## Computed Fermi velocity and net spin moment per atom across crystals of the Cu3Au type

This table collects calculated Fermi velocity and net spin moment per atom for 11 crystals of the Cu3Au type, obtained with PBEsol in GPAW. The crystal structures were relaxed beforehand with a different method, PBE. Unlike the other columns, the mean atomic mass comes directly from the formula, not from the calculations.

\begin{tabular}{lrrr}
\hline
crystal & mean Fermi velocity (×10⁵ m/s) & mean atomic mass (u) & net moment per atom (μB) \\
\hline
FeCo3 & 3.30 & 58.2 & 1.859 \\
FePt3 & 3.11 & 160.3 & 1.090 \\
Fe3Pt & 2.93 & 90.7 & 2.125 \\
Co3Ag & 2.89 & 71.2 & 1.319 \\
Co3Pd & 2.88 & 70.8 & 1.405 \\
Co3Cu & 2.84 & 60.1 & 1.302 \\
Co3Rh & 2.80 & 69.9 & 1.458 \\
Co3Ru & 2.73 & 69.5 & 0.861 \\
Ni3Pt & 2.53 & 92.8 & 0.624 \\
FeAg3 & 2.10 & 94.9 & 0.755 \\
AlCo3 & 1.52 & 50.9 & 0.963 \\
\hline
\end{tabular}

Where the Fermi velocity is higher, the net spin moment per atom is usually larger too. The tendency does not hold for FePt3 and Co3Rh. With 3.11 ×10⁵ m/s against 2.80 ×10⁵ m/s, FePt3 leads in Fermi velocity, while its net spin moment per atom of 1.090 μB is smaller than the 1.458 μB of Co3Rh.